## Crystals of two elements: density, minimum direct gap and mean nearest-neighbour distance

Here we collect calculated density, minimum direct gap and mean nearest-neighbour distance for 8 crystals of two elements. The calculations used PBE+D3+SOC and were run in SIESTA 5.4.2. The mean atomic mass in the table is not a result of the calculations. It follows directly from the formula.

| crystal | density (g/cm³) | minimum direct gap (eV) | mean nearest-neighbour distance (Å) | mean atomic mass (u) |
|---|---|---|---|---|
| AlN (zinc blende) | 3.2 | 4.23 | 1.90 | 20 |
| CdCl2 (P6_3mc) | 4.0 | 3.60 | 2.67 | 61 |
| AlP (zinc blende) | 2.3 | 3.38 | 2.38 | 29 |
| K2Se (antifluorite) | 2.3 | 2.25 | 3.33 | 52 |
| CdI2 (P6_3mc) | 5.6 | 2.17 | 3.02 | 122 |
| AlAs (zinc blende) | 3.6 | 1.95 | 2.48 | 51 |
| AlSb (zinc blende) | 4.1 | 1.30 | 2.69 | 74 |
| TeI2 (rutile) | 4.6 | 0.19 | 3.06 | 127 |

The density and the mean atomic mass tend to go together in this table: a higher density usually comes with a higher mean atomic mass. The trend does not hold for AlN and K2Se. The density is 3.2 g/cm³ for AlN and 2.3 g/cm³ for K2Se, while the mean atomic mass is 20 u and 52 u respectively, so the mean atomic mass of AlN is lower. It may seem surprising that K2Se is less dense than AlN although its atoms are heavier. The explanation is that they take up more room, 37.8 Å³ per atom against 10.6 Å³, and density is the mean atomic mass divided by the volume per atom. For AlN 3.2 g/cm³, AlP 2.3 g/cm³, AlAs 3.6 g/cm³, AlSb 4.1 g/cm³, where one element moves down its group and the rest is unchanged, the density neither increases nor decreases consistently.